# Mean nearest-neighbour distance, layer spacing and interlayer binding energy of sheets that contain tellurium

The table below lists mean nearest-neighbour distance, layer spacing and interlayer binding energy for 7 sheets that contain tellurium, calculated with LDA in SIESTA.

```json
[
  {"crystal": "CoTe2", "form": "parallel, Te over Te", "mean nearest-neighbour distance (Å)": 2.5092, "layer spacing (Å)": 5.88, "binding energy of the two layers (J/m²)": 0.514},
  {"crystal": "WTeS", "form": "turned 180°, S over W", "mean nearest-neighbour distance (Å)": 2.5147, "layer spacing (Å)": 6.44, "binding energy of the two layers (J/m²)": 0.354},
  {"crystal": "Cr2TeSe2", "form": "parallel, Te over a deeper Se", "mean nearest-neighbour distance (Å)": 2.5408, "layer spacing (Å)": 8.85, "binding energy of the two layers (J/m²)": 0.387},
  {"crystal": "Bi2TeSe2", "form": "parallel, Se over Se", "mean nearest-neighbour distance (Å)": 2.9356, "layer spacing (Å)": 10.69, "binding energy of the two layers (J/m²)": 0.128},
  {"crystal": "InTe", "form": "turned 180°, Te over In", "mean nearest-neighbour distance (Å)": 2.7844, "layer spacing (Å)": 8.67, "binding energy of the two layers (J/m²)": 0.218},
  {"crystal": "PtTe", "form": "parallel, Te over Te", "mean nearest-neighbour distance (Å)": 2.6118, "layer spacing (Å)": 7.28, "binding energy of the two layers (J/m²)": 0.382},
  {"crystal": "ScSbTe3", "form": "parallel, Te over Sb", "mean nearest-neighbour distance (Å)": 2.9055, "layer spacing (Å)": 10.14, "binding energy of the two layers (J/m²)": 0.280}
]
```

A larger layer spacing mostly goes together with a larger mean nearest-neighbour distance in this table. Compared with InTe, Cr2TeSe2 has a larger layer spacing, 8.85 Å against 8.67 Å. Its mean nearest-neighbour distance, however, is smaller: 2.5408 Å against 2.7844 Å. Of all entries, Bi2TeSe2 has the largest mean nearest-neighbour distance (2.9356 Å) and CoTe2 the smallest (2.5092 Å).